## Crystals that contain lithium: calculated electronic permittivity and band gap

For 10 crystals that contain lithium, the electronic permittivity and band gap given below were computed with VASP 6.6.1 at the PBEsol level.

| crystal | structure | electronic relative permittivity | band gap (eV) |
|---|---|---|---|
| LiHSe | Pmc2_1 | 3.659 | 2.478 |
| LiPF4 | P-43m | 2.490 | 3.281 |
| NaLiGeTeO6 | R3 | 3.300 | 3.105 |
| LiCl | CsCl type | 3.221 | 4.438 |
| NaLiAg2Cl4 | Pmm2 | 3.861 | 1.899 |
| NaLi3Cl4 | Pm-3m | 2.902 | 5.818 |
| Li2TaNbO6 | P4/mmm | 5.721 | 1.572 |
| KLiCdTe2 | I-4m2 | 6.331 | 1.337 |
| NaLi3F4 | Pm-3m | 2.019 | 7.771 |
| LiNO2 | Imm2 | 2.819 | 2.001 |

The band gap ranges from 1.337 eV for KLiCdTe2 to 7.771 eV for NaLi3F4. The electronic permittivity generally runs counter to the band gap, being lower in crystals whose band gap is larger. This tendency is not without exceptions. Although NaLiGeTeO6 has the larger band gap (3.105 eV against 2.001 eV for LiNO2), its electronic permittivity of 3.300 is higher than that of LiNO2, 2.819. Crystals that contain sodium, 4 in number, show a mean band gap of 4.648 eV, whereas the others show a mean of 2.518 eV.

The band gaps reported here, being computed with PBEsol, are likely to be smaller than measured ones.